This table brings together 17 titanium vacancies and their outward shift of the neighbours and maximum shift of a host atom. The numbers come from PBEsol calculations run in VASP.

```
crystal,crystal structure,defect,mean outward shift of neighbours (Å),max. shift of a host atom (Å)
Ti2CN,P4/mmm,"Ti vacancy (next to 2 C and 4 N), cell of 31 atoms",0.1,0.07
HfTiSi2,Pmn2_1,"Ti vacancy, cell of 31 atoms",-0.1,0.13
TiP2S6,Fdd2,"Ti vacancy, cell of 35 atoms",-0.1,1.31
TiMoSi4,P2/c,"Ti vacancy, cell of 23 atoms",-0.1,0.17
TiRuTe,half-Heusler,"Ti vacancy, cell of 23 atoms",0.0,0.05
Ba2ZrTiO6,Fm-3m,"Ti vacancy, cell of 39 atoms",0.1,0.11
Ti2NbAl5,Pmm2,"Ti vacancy (next to 10 Al and 2 Ti), cell of 31 atoms",0.0,0.09
TiAl2,Cmcm,"Ti vacancy, cell of 35 atoms",0.0,0.15
Sc2TiAgN4,P-6m2,"Ti vacancy, cell of 31 atoms",0.3,0.52
Ti3NbC2,Imm2,"Ti vacancy (site 3 of 3), cell of 23 atoms",0.0,0.08
TiTa3C4,Cmmm,"Ti vacancy, cell of 31 atoms",0.1,0.12
SrTiO3,cubic perovskite,"Ti vacancy, cell of 39 atoms",0.1,0.12
Ti2TaWN2,P4mm,"Ti vacancy (site 1 of 2), cell of 23 atoms",0.0,0.19
Ti3AlO6,R3,"Ti vacancy (site 1 of 3), cell of 39 atoms",0.1,0.19
Ti8C5,R-3m,"Ti vacancy (4-fold site), cell of 25 atoms",0.1,0.10
ZrTiPTe2,–,"Ti vacancy, sheet, cell of 34 atoms",-0.1,0.09
Ti4Pt4SiGe3,Amm2,"Ti vacancy (site 1 of 3), cell of 23 atoms",0.0,0.05
```

Sorting by outward shift of the neighbours leaves the maximum shift of a host atom scattered without a clear pattern.